### Crystals that contain selenium: density of states near the Fermi level, degree of spin polarisation near the Fermi level and maximum atomic spin moment

None of the values below were measured. The density of states near the Fermi level, degree of spin polarisation near the Fermi level and maximum atomic spin moment of these 6 crystals that contain selenium were calculated with PBEsol in SIESTA 5.4.2. Structural relaxation was done beforehand, with PBE+D3(BJ). The column for mean atomic mass is the exception here: it is read off the formula, not computed.

| crystal | mean atomic mass (u) | DOS within 0.2 eV of the Fermi level (states/eV per atom) | degree of spin polarisation (%) | max. spin moment of an atom (μB) |
|---|---|---|---|---|
| V2Se3S (P3m1) | 62 | 0.4 | 31.85 | 0.87 |
| VSn2Se2S4 (P3m1) | 64 | 0.3 | 77.16 | 1.34 |
| VSe2 (CdI2 type) | 70 | 0.6 | 0.59 | 0.63 |
| VSn2Se4S2 (C2/m) | 74 | 0.6 | 59.51 | 1.29 |
| VSnSe4 (P2/m) | 81 | 0.6 | 47.99 | 1.04 |
| ZrHfVSe6 (P3m1) | 88 | 0.3 | 60.33 | 1.44 |

Where the maximum atomic spin moment is larger, the degree of spin polarisation near the Fermi level is mostly higher too. ZrHfVSe6 and VSn2Se2S4 go against this tendency. ZrHfVSe6 has the larger maximum atomic spin moment (1.44 μB against 1.34 μB), yet its degree of spin polarisation near the Fermi level is lower than that of VSn2Se2S4: 60.33 % compared with 77.16 %. ZrHfVSe6 tops the list for maximum atomic spin moment with 1.44 μB, while VSe2 comes last with 0.63 μB.